Calculations with r2SCAN in VASP gave the longitudinal speed of sound, elastic constant C44 and elastic constant C11 of 10 crystals of two elements, which the table reports. The calculations do not determine the mean atomic mass, which the formula gives.

```
crystal,longitudinal speed of sound (km/s),mean atomic mass (u),C44 (GPa),C11 (GPa)
WSi2 (I4/mmm),7.2,80,219.38,451.6
NbS (NiAs type),7.0,62,176.99,265.8
Ni3Si (Cu3Au type),6.9,51,148.47,346.7
CoNi3 (Cu3Au type),5.9,59,104.27,280.3
EuB6 (Pm-3m),7.9,31,71.82,456.9
Co4N (Pm-3m),6.3,50,39.62,428.1
Mg2Pb (antifluorite),3.9,85,32.90,75.1
AlAg (R-3m),4.5,67,31.55,137.4
CaCd3 (Cu3Au type),3.2,94,25.85,53.0
CdS (wurtzite),4.2,72,14.90,84.5
```

The longitudinal speed of sound ranges from 3.2 km/s for CaCd3 to 7.9 km/s for EuB6. Across the table, the elastic constant C11 mostly increases with the longitudinal speed of sound. The tendency does not hold for NbS compared with Co4N. Although the longitudinal speed of sound of NbS is higher, at 7.0 km/s against 6.3 km/s, its elastic constant C11 of 265.8 GPa is lower than the 428.1 GPa of Co4N.